Films with (11-20) faces: electron affinity and band gap

Here we collect the electron affinity and band gap of 11 films with (11-20) faces. The values come from calculations with HSEsol, run in VASP. All structures were first relaxed with LDA. The calculations here used those structures.

| crystal | crystal structure | film | electron affinity (eV) | band gap (eV) |
|---|---|---|---|---|
| Cd2TeSe(11-20) | P3m1 | 11.0 Å | 3.884 | 2.104 |
| Al2InSb3(11-20) | P3m1 | 6.6 Å | 4.761 | 0.513 |
| AlIn2Sb3(11-20) | P3m1 | 6.7 Å | 4.613 | 0.531 |
| Na2YTlF8(11-20) | – | 8 Å, Tl at the surface | 3.789 | 5.417 |
| TlBiTeSe(11-20) | R3m | 8.7 Å | 3.674 | 1.224 |
| Hg2TeSe(11-20) | P3m1 | 8.8 Å | 4.248 | 1.438 |
| BP(11-20) | wurtzite | 7.9 Å | 4.343 | 1.818 |
| NaYF4(11-20) | R-3m | 7.7 Å | 1.061 | 7.997 |
| ScAlN2(11-20) | R3m | 9.7 Å | 1.841 | 3.098 |
| MgSnSeS(11-20) | R3m | 3.9 Å | 2.718 | 2.990 |
| CdHgSeS(11-20) | R3m | 8.4 Å | 4.285 | 1.892 |

The smallest band gap belongs to Al2InSb3(11-20) (0.513 eV). The largest belongs to NaYF4(11-20) (7.997 eV). There is an inverse trend between the band gap and the electron affinity. Crystals with a larger band gap mostly show a smaller electron affinity. CdHgSeS(11-20) and TlBiTeSe(11-20) break the pattern. The band gap is 1.892 eV for CdHgSeS(11-20) and 1.224 eV for TlBiTeSe(11-20). The electron affinity is 4.285 eV for CdHgSeS(11-20) and 3.674 eV for TlBiTeSe(11-20), so that of CdHgSeS(11-20) is larger.